**Formation energy, maximum zone-centre phonon frequency without LO shift and elastic constant C12 across crystals of space group P3m1**

For 17 crystals of space group P3m1, the formation energy, maximum zone-centre phonon frequency without LO shift and elastic constant C12 given below were calculated at the PET-OMat-S level using UPET. The mean atomic mass requires no calculation beyond the formula and is given for reference.

| crystal | formation energy (eV/atom) | max. phonon at Γ, no LO shift (cm⁻¹) | C12 (GPa) | mean atomic mass (u) |
|---|---|---|---|---|
| Si2Ge3C | 0.336 | 721.6 | 46.25 | 48 |
| GaB2SbN2 | 0.322 | 935.7 | 434.52 | 40 |
| AlCu7Ag8 | 0.070 | 327.4 | 93.62 | 83 |
| FeCo4Ni3 | 0.017 | 286.5 | 130.68 | 58 |
| CuBiTe2 | 0.001 | 168.9 | 24.33 | 132 |
| Si7SnC8 | −0.053 | 895.5 | 86.18 | 26 |
| FeNiPt2 | −0.067 | 284.3 | 158.19 | 126 |
| AlIn2SbAs4 | −0.088 | 299.2 | 56.01 | 85 |
| MnCdTe2 | −0.284 | 175.9 | 31.19 | 106 |
| Al6CoNiCu2 | −0.416 | 363.7 | 79.82 | 41 |
| Mn2CdHgS4 | −0.456 | 298.1 | 47.61 | 69 |
| Ta3MoN2 | −0.668 | 549.0 | 164.45 | 111 |
| MgCdTe2 | −0.670 | 237.0 | 28.95 | 98 |
| TiMoN | −0.898 | 576.7 | 106.69 | 53 |
| ZrNb4AlN6 | −1.090 | 640.9 | 171.80 | 48 |
| Mg8Te3Se4S | −1.107 | 361.5 | 33.01 | 58 |
| Hf5NbCN5 | −1.556 | 615.0 | 151.10 | 89 |

The maximum zone-centre phonon frequency without LO shift ranges from 168.9 cm⁻¹ for CuBiTe2 to 935.7 cm⁻¹ for GaB2SbN2. Maximum zone-centre phonon frequency without LO shift and mean atomic mass broadly run against each other in this set, with a higher maximum zone-centre phonon frequency without LO shift usually matched by a lower mean atomic mass. The tendency does not hold for Ta3MoN2 and FeCo4Ni3. Although Ta3MoN2 has a higher maximum zone-centre phonon frequency without LO shift (549.0 cm⁻¹, against 286.5 cm⁻¹ for FeCo4Ni3), its mean atomic mass of 111 u is higher than the 58 u of FeCo4Ni3. With maximum zone-centre phonon frequency without LO shift values of 286.5 cm⁻¹ and 284.3 cm⁻¹, FeCo4Ni3 and FeNiPt2 are close in this respect. Their mean atomic mass, however, is 58 u and 126 u respectively. For the 3 crystals that contain carbon, the maximum zone-centre phonon frequency without LO shift averages 744.0 cm⁻¹. The remaining crystals average 393.2 cm⁻¹.